## Point defects in crystals that contain cadmium: calculated change in volume per atom and distance to the site's neighbours

The table below lists the change in volume per atom and distance to the site's neighbours of 16 point defects in crystals that contain cadmium, all of which were calculated with MACE-MPA-0 in MACE 0.3.16.

<table>
<tr><th>crystal</th><th>crystal structure</th><th>defect</th><th>change in volume (%)</th><th>mean distance to neighbours (Å)</th></tr>
<tr><td>Cd2HgS3</td><td>Imm2</td><td>Sb-doped, cell of 30 atoms</td><td>2.023</td><td>2.7734</td></tr>
<tr><td>MgCdS2</td><td>R3m</td><td>As-doped, cell of 28 atoms</td><td>1.860</td><td>2.5875</td></tr>
<tr><td>ZnCd4Te4Se</td><td>I-4m2</td><td>Al-doped, cell of 50 atoms</td><td>−0.648</td><td>2.6792</td></tr>
<tr><td>MgZnCd4S6</td><td>P3m1</td><td>Ag-doped, cell of 48 atoms</td><td>0.031</td><td>2.5436</td></tr>
<tr><td>BeCd3SeS3</td><td>R3m</td><td>Cl-doped, cell of 32 atoms</td><td>−0.343</td><td>2.2217</td></tr>
<tr><td>CdCO3</td><td>R-3c</td><td>25% B</td><td>0.567</td><td>1.3717</td></tr>
<tr><td>Cd5SeS4</td><td>R3m</td><td>As-doped, cell of 30 atoms</td><td>1.081</td><td>2.6103</td></tr>
<tr><td>Be3CdSe3S</td><td>R3m</td><td>Sb-doped, cell of 32 atoms</td><td>2.528</td><td>2.4084</td></tr>
<tr><td>Mg2CdAs2</td><td>P-4m2</td><td>12.5% Ag</td><td>−0.015</td><td>3.1068</td></tr>
<tr><td>ScCd3</td><td>P6_3/mmc</td><td>Mn-doped, cell of 24 atoms</td><td>−1.519</td><td>3.0743</td></tr>
<tr><td>HfAl2CdO6</td><td>P-3m1</td><td>Zn-doped, cell of 40 atoms</td><td>−1.731</td><td>2.1952</td></tr>
<tr><td>Ga4CdSb4Se</td><td>R3m</td><td>Bi-doped, cell of 40 atoms</td><td>1.034</td><td>2.8014</td></tr>
<tr><td>Cd8Te3SeS4</td><td>P3m1</td><td>25% P</td><td>−0.138</td><td>2.5387</td></tr>
<tr><td>ZnCdGeSnO6</td><td>R3</td><td>Sb-doped, cell of 40 atoms</td><td>−1.367</td><td>2.0310</td></tr>
<tr><td>ScInCdO4</td><td>R3m</td><td>F-doped, cell of 28 atoms</td><td>0.798</td><td>2.0890</td></tr>
<tr><td>CdHgS2</td><td>Pna2_1</td><td>Se-doped, cell of 32 atoms</td><td>0.843</td><td>2.6808</td></tr>
</table>

In the present set, the change in volume per atom varies without any clear dependence on the distance to the site's neighbours. Splitting the table into the 8 crystals that contain sulfur and the rest, we obtain mean change in volume per atom values of 0.986 % and −0.360 %, respectively.